Table of mean nearest-neighbour distance, density and band gap for crystals of space group I-4

For 7 crystals of space group I-4, mean nearest-neighbour distance, density and band gap as calculated with rev-vdW-DF2 using VASP. Mean atomic mass comes from the formula alone.

```
crystal      mean nearest-neighbour distance (Å)  density (g/cm³)  mean atomic mass (u)  band gap (eV)
In2CuAgSe4                                  2.51             5.60                    90            0.0
CdCuAgGeTe4                                 2.64             5.88                   108            0.0
Mg2SiSnSb4                                  2.69             4.31                    85            0.6
LiCoPO4                                     1.68             3.20                    23            0.9
GaN5O14                                     1.28             2.42                    18            1.5
Mg2SiSnN4                                   1.89             4.22                    31            2.1
ZnGa2S4                                     2.31             3.80                    48            2.3
```

Crystals with a larger band gap mostly have a lower density. Against the trend, Mg2SiSnN4 has a larger band gap than LiCoPO4, 2.1 eV against 0.9 eV, while its density of 4.22 g/cm³ is higher than the 3.20 g/cm³ of LiCoPO4.